The table below covers 10 crystals that contain chlorine and gives the band gap and formation energy of each. optB88-vdW calculations in CP2K supply every value.

```
crystal               band gap (eV)  formation energy (eV/atom)
ZrHfBr7Cl (P1)                 2.66                       -1.84
CsKHCl (P4mm)                  2.89                       -1.13
TaInAs2Cl2 (Pm)                0.00                       -0.54
AsCl5 (P2_1/c)                 0.96                       -0.57
Cs3BrCl2 (P-3m1)               4.88                       -2.23
AgAuTcCl6 (R3)                 0.00                       -0.66
Cs2SnBr4Cl2 (I4/mmm)           1.01                       -1.67
HfNCl (Pmmn)                   2.32                       -2.19
ZrCl4 (C2/c)                   3.31                       -2.10
Cs2SnBr2Cl4 (I4/mmm)           1.48                       -1.73
```

Crystals with a larger band gap mostly have a lower formation energy. CsKHCl breaks the pattern relative to HfNCl. Its band gap is larger (2.89 eV against 2.32 eV), while its formation energy is higher (-1.13 eV/atom against -2.19 eV/atom). Cs3BrCl2 shows the lowest formation energy (-2.23 eV/atom), while TaInAs2Cl2 shows the highest (-0.54 eV/atom). The 4 crystals that contain bromine have a mean formation energy of -1.87 eV/atom. The others average -1.20 eV/atom. These results describe crystals that may or may not be made in practice, and some of them exist only on paper.